**Minimum optical phonon frequency, density, maximum zone-centre phonon frequency without LO shift and formation energy across crystals that contain ruthenium**

Here are 19 crystals that contain ruthenium, each with its minimum optical phonon frequency, density, maximum zone-centre phonon frequency without LO shift and formation energy. The numbers come from calculations with r2SCAN, run in the unnamed plane-wave code.

```
crystal       structure  min. optical phonon at Γ (cm⁻¹)  density (g/cm³)  max. phonon at Γ, no LO shift (cm⁻¹)  formation energy (eV/atom)
AgRu3            P4/mmm                           106.57             11.8                                202.16                       0.380
Cu2AgRu            P3m1                            60.41             10.3                                241.17                       0.297
Cu2RuMo          P4/mmm                           109.97             10.3                                254.22                       0.289
PtRu3        Cu3Au type                           127.96             14.9                                186.76                       0.059
NiRuSi     half-Heusler                           224.77              7.6                                292.09                       0.044
PtRhRu2            P4mm                           111.32             14.8                                220.93                      -0.005
RuSn2            I4/mcm                            80.72              9.6                                229.19                      -0.095
RuSe2            rutile                           -46.75              7.1                                284.09                      -0.213
TiAgPtRu          F-43m                           134.22             12.3                                196.58                      -0.243
Nb2RuMo          P4/mmm                           123.83              9.8                                266.27                      -0.272
TaNb2Ru3         P4/mmm                          -109.87             11.7                                213.90                      -0.287
NbRuCN              R3m                           181.84              8.5                                743.63                      -0.395
RuAs2              Pnnm                           134.43              8.2                                302.55                      -0.460
Al3Ru2            P-3m1                           151.68              6.1                                370.56                      -0.491
TiRu2Ge          P4/mmm                           120.42              9.6                                320.59                      -0.599
Al2RhRu          P4/mmm                           158.98              8.1                                353.21                      -0.981
Zr2RuN         P6_3/mmc                            50.52              8.1                                491.76                      -1.058
Ru3WO8             Immm                          -192.21              7.9                                790.13                      -1.472
Ca2ScRuO6         Fm-3m                          -222.99              4.4                                877.49                      -2.651
```

Look down the table, and a pattern appears. A higher maximum zone-centre phonon frequency without LO shift generally goes with a lower formation energy. Compare Cu2RuMo with TiAgPtRu. The maximum zone-centre phonon frequency without LO shift is 254.22 cm⁻¹ for Cu2RuMo and 196.58 cm⁻¹ for TiAgPtRu. The formation energy is 0.289 eV/atom for Cu2RuMo and -0.243 eV/atom for TiAgPtRu. So Cu2RuMo has the higher maximum zone-centre phonon frequency without LO shift but the higher formation energy. The formation energy spans a range from -2.651 eV/atom for Ca2ScRuO6 to 0.380 eV/atom for AgRu3. The phonon frequencies are listed below. Where a value is negative, the frequency is in fact imaginary. That is a sign that this arrangement of atoms is not stable.